Below are 9 crystals that contain magnesium with their elastic constant C33, c-axis lattice thermal conductivity at 300 K and transverse speed of sound. All values were calculated with PBEsol in VASP.

| crystal | structure | C33 (GPa) | c-axis lattice thermal conductivity at 300 K (W/(m K)) | transverse speed of sound (km/s) |
|---|---|---|---|---|
| NaMgP | P4/nmm | 74 | 1.8 | 3.4 |
| K2MgF4 | I4/mmm | 93 | 2.0 | 3.1 |
| Mg3P2 | P-3m1 | 104 | 3.4 | 3.6 |
| MgCdTe2 | I-42d | 49 | 4.8 | 1.6 |
| Mg2SeS | R-3m | 136 | 5.8 | 3.7 |
| MgZnTe2 | P3m1 | 79 | 6.9 | 1.8 |
| Mg3SeS2 | I-4m2 | 66 | 9.1 | 2.6 |
| Mg4ZnO5 | I4/mmm | 291 | 15.3 | 5.2 |
| Mg2GaIn3O8 | R-3m | 254 | 16.3 | 3.3 |

If you compare two crystals, the one with the higher transverse speed of sound usually has the higher elastic constant C33 as well. NaMgP has a higher transverse speed of sound than K2MgF4 (3.4 km/s against 3.1 km/s), but its elastic constant C33, 74 GPa, is lower than that of K2MgF4, 93 GPa.

Comparing Mg3P2 with Mg2GaIn3O8 turns up another exception. The transverse speed of sound of Mg3P2 is higher at 3.6 km/s, against 3.3 km/s for Mg2GaIn3O8, whereas its elastic constant C33 is lower, at 104 GPa against 254 GPa. The transverse speed of sound ranges from 1.6 km/s for MgCdTe2 up to 5.2 km/s for Mg4ZnO5.